**Table of volume per atom and effective hole mass for crystals that contain magnesium**

For each of 8 crystals that contain magnesium, the volume per atom and effective hole mass were calculated with r2SCAN in GPAW 26.7.0 and entered in the table below.

| crystal | volume per atom (Å³) | hole mass (mₑ) |
|---|---|---|
| MgCdHgTe3 (P3m1) | 34.755 | 0.2 |
| SrMgTe2 (P4/mmm) | 32.805 | 0.3 |
| MgCd3O4 (Pm) | 15.087 | 0.5 |
| Mg2ZnCdS4 (Cm) | 22.429 | 0.5 |
| MgSe (wurtzite) | 26.311 | 0.6 |
| Mg2AlCuSe4 (I-42m) | 23.958 | 1.0 |
| SrMgO2 (P4/mmm) | 14.037 | 1.1 |
| NaMgF3 (Cmcm) | 10.982 | 2.2 |

- No crystal in the table exceeds MgCdHgTe3 in volume per atom (34.755 Å³), and none falls below NaMgF3 (10.982 Å³).
- The effective hole mass and the volume per atom broadly run against each other: crystals whose effective hole mass is larger mostly have a smaller volume per atom.
- The tendency fails for Mg2AlCuSe4 relative to MgCd3O4: the effective hole mass is larger for Mg2AlCuSe4 (1.0 mₑ, as against 0.5 mₑ), whereas the volume per atom is larger (23.958 Å³, as against 15.087 Å³).